For 11 crystals of two elements I computed the densities of states near the Fermi level with RPBE in GPAW 26.7.0, and the results are collected in the table below. The crystal structures were relaxed beforehand with PBE. The mean atomic mass in the table is not a calculated result but follows directly from the formula.

```
crystal,structure,mean atomic mass (u),DOS within 0.2 eV of the Fermi level (states/eV per atom)
Si3C,R3m,24.1,0.18
TiC,P6_3mc,29.9,0.12
CuF2,P2_1/c,33.8,0.69
Li3In,Fm-3m,33.9,0.40
Ni2P,P-62m,49.5,0.64
IrO2,rutile,74.7,0.51
NiRu,R-3m,79.9,1.39
WP,Pnma,107.4,0.41
PtSi,Pnma,111.6,0.24
Ag2I3,R-3c,119.3,1.14
YBi,rock salt,148.9,0.15
```

Comparing the density of states near the Fermi level with the mean atomic mass row by row, no consistent pattern shows up. Looking at the density of states near the Fermi level, the extremes are NiRu at 1.39 states/eV per atom and TiC at 0.12 states/eV per atom.